**A comparison of Fermi velocity, density of states near the Fermi level and shear modulus across crystals of two elements**

Calculations with r2SCAN+D3(BJ)-ATM in the unnamed code provide the Fermi velocity, density of states near the Fermi level and shear modulus of the 7 crystals of two elements shown in the table below.

| crystal | structure | mean Fermi velocity (×10⁵ m/s) | DOS within 0.2 eV of the Fermi level (states/eV per atom) | shear modulus (GPa) |
|---|---|---|---|---|
| SiSn | NiAs type | 10.60 | 0.47 | 28 |
| TaC | zinc blende | 7.60 | 0.32 | 91 |
| GaS | NiAs type | 8.72 | 0.27 | 49 |
| RuSe2 | CdI2 type | 2.90 | 1.21 | 19 |
| SiSn | rock salt | 12.95 | 0.50 | 28 |
| InSe | rock salt | 8.68 | 0.47 | 15 |
| TaC | P6_3/mmc | 6.35 | 0.41 | 71 |

Within this set, the highest shear modulus belongs to TaC (zinc blende) (91 GPa), while the lowest shear modulus is found for InSe (15 GPa). In general, the density of states near the Fermi level decreases as the shear modulus increases, although the correspondence is not strict. SiSn (rock salt) departs from this tendency. Its shear modulus is higher than that of InSe (28 GPa against 15 GPa), yet its density of states near the Fermi level is higher (0.50 states/eV per atom against 0.47 states/eV per atom).